# A comparison of formation energy and minimum optical phonon frequency in crystals of space group P-6m2

This table reports calculated formation energy and minimum optical phonon frequency for 9 crystals of space group P-6m2. All values come from r2SCAN+D3(BJ) calculations performed in VASP.

| crystal | formation energy (eV/atom) | min. optical phonon at Γ (cm⁻¹) |
|---|---|---|
| AlBSbN | 0.3004 | −227.25 |
| B2PN | 0.0917 | −204.88 |
| AlBPN | −0.5877 | −67.27 |
| In2SeS | −0.6992 | 18.85 |
| Ga2SeS | −0.7398 | 20.44 |
| MoTeSe | −0.4984 | 25.38 |
| GaInS2 | −0.7573 | 26.41 |
| Ga2TeSe | −0.5169 | 26.98 |
| WMoS4 | −1.0183 | 29.27 |

An inverse relation between formation energy and minimum optical phonon frequency is apparent. Crystals whose formation energy is higher generally have a lower minimum optical phonon frequency, though not in every case. An exception is Ga2TeSe. Its formation energy (−0.5169 eV/atom) is higher than that of Ga2SeS (−0.7398 eV/atom), yet its minimum optical phonon frequency, 26.98 cm⁻¹, is higher than the 20.44 cm⁻¹ of Ga2SeS. AlBSbN shows the highest formation energy in the set, 0.3004 eV/atom, while the lowest formation energy, −1.0183 eV/atom, is found for WMoS4. Negative entries in the phonon frequency table represent imaginary frequencies. Their presence shows that the structure is not stable in the form considered.